### Values of density of states near the Fermi level and substitution energy in a set of point defects in crystals that contain silver

Below are PBE values of density of states near the Fermi level and substitution energy for 14 point defects in crystals that contain silver, all calculated with GPAW.

```
crystal     crystal structure                      defect  DOS within 0.4 eV of the Fermi level (states/eV per atom)  substitution energy (eV)
Ni2AgSn               Heusler  Li-doped, cell of 32 atoms                                                       0.56                      -0.7
Li2AgSn                 F-43m  Pd-doped, cell of 32 atoms                                                       0.28                      -0.7
AlAgRhRu                F-43m  Mn-doped, cell of 32 atoms                                                       1.01                      -0.7
AgSnSe2                  R-3m  Cl-doped, cell of 28 atoms                                                       0.29                      -0.5
Ga4FeAgSe8                 C2  Br-doped, cell of 28 atoms                                                       0.28                      -0.4
Ag                        fcc  Zn-doped, cell of 27 atoms                                                       0.26                      -0.3
LiAg2Sn               Heusler  Rh-doped, cell of 32 atoms                                                       0.28                      -0.3
SrAg2Si2               I4/mmm  Sn-doped, cell of 25 atoms                                                       0.32                       0.0
Li3Ag3Sn2                Pmm2  Bi-doped, cell of 32 atoms                                                       0.27                       0.1
KAgMo2C2                P-6m2  Cu-doped, cell of 24 atoms                                                       0.67                       0.2
NaAg2             cubic Laves  In-doped, cell of 24 atoms                                                       0.31                       0.4
Al5CoAg2                P-3m1  Ge-doped, cell of 32 atoms                                                       0.44                       0.4
Al3Ag                    C2/m  Pb-doped, cell of 36 atoms                                                       0.36                       1.1
Mg2CuAgAs2              P-4m2  Pb-doped, cell of 24 atoms                                                       0.17                       1.3
```

Of all entries, Mn-doped AlAgRhRu has the highest density of states near the Fermi level, at 1.01 states/eV per atom, and Pb-doped Mg2CuAgAs2 the lowest density of states near the Fermi level, at 0.17 states/eV per atom. The values of density of states near the Fermi level scatter without a clear dependence on substitution energy. Grouping the crystals by whether they contain aluminium gives a mean density of states near the Fermi level of 0.60 states/eV per atom for the 3 that do and 0.34 states/eV per atom for the others.